Below are the minimum optical phonon frequency, band gap and maximum zone-centre phonon frequency without LO shift of 8 crystals that contain bismuth. The calculations used PBE as implemented in Quantum ESPRESSO. Unlike the other columns, the mean atomic mass is fixed by the formula alone.

\begin{tabular}{lrrrr}
\hline
crystal & min. optical phonon at Γ (cm⁻¹) & band gap (eV) & mean atomic mass (u) & max. phonon at Γ, no LO shift (cm⁻¹) \\
\hline
K5Ca2Bi3 (I4/mmm) & 30.15 & 0.00 & 90.26 & 161.2 \\
BeBi3PS4 (P-43m) & -115.27 & 0.52 & 88.35 & 603.3 \\
AlGa2BiAs2 (I-4m2) & 41.36 & 0.00 & 87.54 & 332.3 \\
RbBiO2 (R-3m) & -75.70 & 0.86 & 81.61 & 378.0 \\
K2Mg2BiSb (P4mm) & 61.65 & 0.77 & 76.26 & 249.7 \\
LiBeBi (P6\_3/mmc) & -145.08 & 0.80 & 74.98 & 498.0 \\
KBiO2 (R-3m) & -66.53 & 0.95 & 70.02 & 385.4 \\
Sc2BiN3 (Immm) & -80.17 & 0.52 & 56.82 & 488.6 \\
\hline
\end{tabular}

Compared pair by pair, the crystal whose maximum zone-centre phonon frequency without LO shift is higher usually has the lower minimum optical phonon frequency. BeBi3PS4 and LiBeBi go against this tendency. BeBi3PS4 has the higher maximum zone-centre phonon frequency without LO shift (603.3 cm⁻¹ against 498.0 cm⁻¹), yet its minimum optical phonon frequency is higher: -115.27 cm⁻¹ against -145.08 cm⁻¹. The minimum optical phonon frequency is highest for K2Mg2BiSb, at 61.65 cm⁻¹, and lowest for LiBeBi, at -145.08 cm⁻¹. For the 3 entries that contain potassium, the mean minimum optical phonon frequency comes to 8.42 cm⁻¹. The other entries average -74.97 cm⁻¹.

Expect band gaps from PBE to be smaller than measured band gaps in most cases. A negative frequency in the table stands for an imaginary frequency. It means that the structure is not stable in this form.